For 16 films with (11-20) faces, electron affinity, ionisation energy and minimum direct gap were calculated with PBE+D3 in GPAW and are given in the table. The structures used here came from an earlier relaxation with PBEsol.

```
crystal            crystal structure             film  electron affinity (eV)  ionisation energy (eV)  minimum direct gap (eV)
SiC(11-20)                  wurtzite  7.7 Å, H-capped                     2.1                   5.173                     3.05
ZnS(11-20)                  wurtzite            7.6 Å                     3.4                   6.242                     2.82
CdZnS2(11-20)                   P3m1            7.9 Å                     4.0                   6.194                     2.18
Zn2TeSe(11-20)                  P3m1            8.3 Å                     3.5                   5.496                     1.99
AlP(11-20)                  wurtzite           11.6 Å                     3.8                   5.663                     1.87
Mg2ZnCdO4(11-20)                P3m1            6.6 Å                     4.0                   5.770                     1.77
GaInBP3(11-20)                  P3m1            3.7 Å                     3.8                   5.496                     1.65
AlGa2P3(11-20)                  P3m1            7.7 Å                     4.1                   5.445                     1.56
Cd2SnTeSe2(11-20)              P-3m1            4.2 Å                     3.9                   5.255                     1.49
In2SbP(11-20)                    R3m            8.8 Å                     3.9                   4.840                     0.95
BeSiP2(11-20)                    R3m           10.8 Å                     4.9                   5.115                     0.90
GaInSbAs(11-20)                 P3m1            6.4 Å                     4.5                   4.888                     0.82
SrAl2Si2(11-20)                P-3m1            8.4 Å                     3.2                   3.651                     0.81
SnGeSiC(11-20)                  P3m1            3.7 Å                     3.9                   4.698                     0.79
Mg2AsCl(11-20)                   R3m            6.5 Å                     4.0                   4.639                     0.64
AlInSbAs(11-20)                  R3m            6.5 Å                     4.5                   4.792                     0.44
```

In minimum direct gap, the table spanned 0.44 eV (AlInSbAs(11-20)) to 3.05 eV (SiC(11-20)). Where the ionisation energy was higher, the minimum direct gap was mostly larger too. Against this tendency, Mg2ZnCdO4(11-20) had a higher ionisation energy than SiC(11-20) (5.770 eV and 5.173 eV) but a smaller minimum direct gap (1.77 eV and 3.05 eV). The 3 crystals that contain arsenic had a mean minimum direct gap of 0.63 eV, the others one of 1.68 eV.